Calculated elastic constant C44, Young's modulus and maximum zone-centre phonon frequency without LO shift of crystals of the CsCl type

Calculations with rev-vdW-DF2 in CP2K 2026.2 provided the elastic constant C44, Young's modulus and maximum zone-centre phonon frequency without LO shift of 6 crystals of the CsCl type, which are summarized in the table below.

\begin{tabular}{lrrr}
\hline
crystal & C44 (GPa) & Young's modulus (GPa) & max. phonon at Γ, no LO shift (cm⁻¹) \\
\hline
AlRu & 122.9 & 271 & 308 \\
AlNi & 117.6 & 184 & 291 \\
GaRu & 107.6 & 237 & 207 \\
AlIr & 130.1 & 245 & 283 \\
HfOs & 113.1 & 317 & 154 \\
HfRu & 81.7 & 262 & 161 \\
\hline
\end{tabular}

The maximum zone-centre phonon frequency without LO shift and the elastic constant C44 tend to rise together: a higher maximum zone-centre phonon frequency without LO shift usually comes with a higher elastic constant C44. Against this trend, AlRu has a higher maximum zone-centre phonon frequency without LO shift than AlIr (308 cm⁻¹ versus 283 cm⁻¹), and still the elastic constant C44 of AlRu is lower: 122.9 GPa against 130.1 GPa.